This memo covers 11 point defects in crystals that contain molybdenum. Their defect formation energy and outward shift of the neighbours were calculated with CP2K using optB88-vdW, and the results are tabulated below.

\begin{tabular}{lrrrr}
\hline
crystal & crystal structure & defect & defect formation energy (eV) & mean outward shift of neighbours (Å) \\
\hline
Ta2WMoS8 & Pmm2 & Ta vacancy (site 2 of 2), cell of 23 atoms & 6.5 & 0.04 \\
TaMoSe2S2 & P-6m2 & Mo vacancy, cell of 23 atoms & 4.7 & -0.01 \\
W3MoTe3Se5 & P3m1 & Te-on-W antisite (site 2 of 3), cell of 36 atoms & 3.4 & 0.33 \\
VReMo2S8 & Pmm2 & Mo vacancy (site 2 of 2), cell of 23 atoms & 5.3 & 0.02 \\
ReMo3S8 & Pmm2 & S vacancy (site 4 of 4), cell of 23 atoms & 2.1 & 0.06 \\
WMoTe4 & P-6m2 & Te vacancy (next to 3 W), cell of 23 atoms & 2.9 & -0.24 \\
WMoTeS3 & P3m1 & S-on-Te antisite, cell of 24 atoms & -2.0 & -0.04 \\
WMoSe4 & P-6m2 & Se vacancy (next to 3 Mo), −1.6\% biaxial strain in the (0001) plane, cell of 23 atoms & 2.5 & -0.06 \\
ZrMoS4 & P-6m2 & Mo-on-S antisite (next to 3 Mo), cell of 24 atoms & 4.2 & -0.17 \\
TaWMoS6 & – & S vacancy (next to 1 Mo and 2 Ta), sheet, cell of 26 atoms & 3.4 & -0.01 \\
NbW2MoSe8 & P-6m2 & Se-on-W antisite, cell of 36 atoms & 4.2 & 0.16 \\
\hline
\end{tabular}

The Ta vacancy in Ta2WMoS8 shows the highest defect formation energy in the table, at 6.5 eV, whilst the S-on-Te antisite in WMoTeS3 shows the lowest, at -2.0 eV. For this set of crystals, knowing the defect formation energy gives little guide to the outward shift of the neighbours. The 3 crystals that contain tellurium have a mean defect formation energy of 1.4 eV, against 4.1 eV for the remainder. Defect energies are given for neutral defects, with atoms exchanged with the pure elements.